### Tungsten-doped crystals that contain oxygen: change in volume per atom, gap between filled and empty levels and distance to the site's neighbours

Below are the change in volume per atom, gap between filled and empty levels and distance to the site's neighbours of 10 tungsten-doped crystals that contain oxygen. Each value was computed with r2SCAN in the unnamed plane-wave code.

| crystal | crystal structure | defect | change in volume (%) | gap between filled and empty levels (eV) | mean distance to neighbours (Å) |
|---|---|---|---|---|---|
| ScVO4 | I4_1/amd | W-doped, cell of 36 atoms | 1.8 | 0.000 | 1.77 |
| BiVO4 | I4_1/amd | W-doped, cell of 36 atoms | 2.3 | 0.000 | 1.77 |
| AgMo2BiO8 | I-4 | W-doped, cell of 24 atoms | 0.2 | 2.370 | 1.79 |
| ScV2AgO7 | C2 | W-doped, cell of 33 atoms | 0.5 | 0.291 | 1.80 |
| Nb2O5 | Pbam | W-doped, cell of 28 atoms | 0.5 | 0.000 | 1.87 |
| Sr2TiO4 | I4/mmm | W-doped, cell of 63 atoms | 0.7 | 0.113 | 1.94 |
| MoO3 | P2_1/c | W-doped, cell of 32 atoms | −0.1 | 1.874 | 1.94 |
| Si2N2O | Cmc2_1 | W-doped, cell of 60 atoms | 1.6 | 1.712 | 1.94 |
| TaAlO4 | Pbcn | W-doped, cell of 48 atoms | −0.2 | 0.368 | 1.99 |
| HfO2 | P4_2/nmc | W-doped, cell of 48 atoms | −0.7 | 1.996 | 2.02 |

Averaged over the 3 crystals that contain vanadium, the distance to the site's neighbours is 1.78 Å, compared with 1.93 Å for the rest. There is a general tendency for the change in volume per atom to be smaller where the distance to the site's neighbours is larger. Compare W-doped Si2N2O (distance to the site's neighbours 1.94 Å, change in volume per atom 1.6 %) with W-doped AgMo2BiO8 (distance to the site's neighbours 1.79 Å, change in volume per atom 0.2 %). The distance to the site's neighbours is larger for W-doped Si2N2O, but the change in volume per atom is larger, contrary to the tendency.